The density, band gap, maximum zone-centre phonon frequency without LO shift and mean nearest-neighbour distance of 15 crystals that contain magnesium are given below. Each value is a calculated result. The calculations used PBE in Quantum ESPRESSO.

```
crystal	density (g/cm³)	band gap (eV)	max. phonon at Γ, no LO shift (cm⁻¹)	mean nearest-neighbour distance (Å)
MgH2 (Pbcn)	1.45	3.64	1445	1.9176
MgSiN2 (Pna2_1)	3.07	4.01	931	1.8368
MgZnW2O8 (P2)	7.13	3.09	879	1.8908
MgSiO3 (R3c)	3.86	5.10	809	1.8199
MgMoPb2O6 (I4/m)	8.10	1.53	756	2.0926
MgNi3Si (Pm-3m)	5.02	0.00	517	2.2888
Mg4N (Pm-3m)	2.15	0.00	390	2.3908
MgZn4S5 (R3m)	3.58	2.16	383	2.3639
MgZnSe2 (R3m)	4.09	1.55	283	2.5081
MgTe (wurtzite)	3.66	2.37	253	2.8173
MgPd3 (Cu3Au type)	9.12	0.00	249	2.8070
MgCu2Te2 (P-4m2)	5.51	0.00	245	2.7116
Y2MgTe4 (P-6m2)	4.14	1.04	239	2.8842
Mg4Se3S (Pm-3m)	3.77	1.88	229	2.7214
MgPb (P4/mmm)	7.26	0.00	146	3.2535
```

Crystals with a larger mean nearest-neighbour distance mostly have a lower maximum zone-centre phonon frequency without LO shift. This is a tendency, not a strict rule. Compare MgH2 with MgSiO3. The mean nearest-neighbour distance is larger for MgH2, at 1.9176 Å against 1.8199 Å. The maximum zone-centre phonon frequency without LO shift of MgH2, 1445 cm⁻¹, is nevertheless higher than that of MgSiO3, 809 cm⁻¹.

3 crystals contain oxygen. Their mean maximum zone-centre phonon frequency without LO shift is 815 cm⁻¹. The mean for the others is 442 cm⁻¹. MgH2 has a mean nearest-neighbour distance of 1.9176 Å, and MgZnW2O8 one of 1.8908 Å. These are nearly equal. The maximum zone-centre phonon frequency without LO shift is 1445 cm⁻¹ for MgH2 but 879 cm⁻¹ for MgZnW2O8. The maximum zone-centre phonon frequency without LO shift ranges from 146 cm⁻¹ to 1445 cm⁻¹. The low end is MgPb. The high end is MgH2. Volumes from PBE tend to be slightly larger than measured ones. So the densities come out slightly too low.